For 6 crystals of three elements I ran PBE calculations in Quantum ESPRESSO 7.5 to get the formation energy, Fermi velocity and maximum zone-centre phonon frequency without LO shift. The values are in the table.

| crystal | structure | formation energy (eV/atom) | mean Fermi velocity (×10⁵ m/s) | max. phonon at Γ, no LO shift (cm⁻¹) |
|---|---|---|---|---|
| MoSiC2 | R3m | 0.25 | 3.040 | 764.5 |
| MgRuN2 | R3m | 0.00 | 1.787 | 716.3 |
| ZrHfN2 | P-6m2 | −1.71 | 5.673 | 630.9 |
| MnTlNi2 | Heusler | 0.17 | 4.561 | 198.3 |
| BaPbP | P-6m2 | −0.54 | 5.917 | 188.6 |
| Ni2AgSn | F-43m | 0.11 | 5.619 | 184.0 |

BaPbP has the highest Fermi velocity in the table (5.917 ×10⁵ m/s), and MgRuN2 has the lowest Fermi velocity (1.787 ×10⁵ m/s). Crystals with a higher Fermi velocity mostly have a lower maximum zone-centre phonon frequency without LO shift, though not in every case.

One exception is MoSiC2: its Fermi velocity is higher than that of MgRuN2 (3.040 ×10⁵ m/s against 1.787 ×10⁵ m/s), yet its maximum zone-centre phonon frequency without LO shift is higher (764.5 cm⁻¹ against 716.3 cm⁻¹). Similar Fermi velocity, different maximum zone-centre phonon frequency without LO shift: ZrHfN2 has 5.673 ×10⁵ m/s and 630.9 cm⁻¹, Ni2AgSn has 5.619 ×10⁵ m/s and 184.0 cm⁻¹.